The linear thermal expansion coefficient at 300 K, transverse speed of sound and Grüneisen parameter given here for 11 crystals of three elements are computed values. They come from PET-OMAD-S calculations carried out with UPET.

| crystal | structure | linear thermal expansion at 300 K (×10⁻⁶/K) | transverse speed of sound (km/s) | Grüneisen parameter at 300 K |
|---|---|---|---|---|
| AlB3N4 | Cm | 2 | 7.890 | 0.8 |
| HfGeO4 | I4_1md | 5 | 3.492 | 1.1 |
| ZrTi3O8 | C222 | 6 | 3.322 | 1.2 |
| Y2AsP | P4/mmm | 9 | 3.106 | 1.3 |
| Co3PtSi4 | R3 | 10 | 3.066 | 2.1 |
| LiAl2Ir | Heusler | 11 | 2.651 | 1.6 |
| Mg4GeSn | P4/mmm | 18 | 2.881 | 1.5 |
| LiCu2Si | Heusler | 20 | 2.915 | 2.0 |
| NaAlGe | half-Heusler | 21 | 2.984 | 1.7 |
| Mg4AgAu3 | Im-3m | 21 | 1.813 | 2.3 |
| LiYSe2 | R-3m | 30 | 2.397 | 2.2 |

Crystals with a larger linear thermal expansion coefficient at 300 K tend to have a lower transverse speed of sound. The trend is not strict. Compare NaAlGe with LiAl2Ir. The linear thermal expansion coefficient at 300 K is 21 ×10⁻⁶/K for NaAlGe and 11 ×10⁻⁶/K for LiAl2Ir. The transverse speed of sound, however, is 2.984 km/s for NaAlGe and 2.651 km/s for LiAl2Ir, so that of NaAlGe is higher.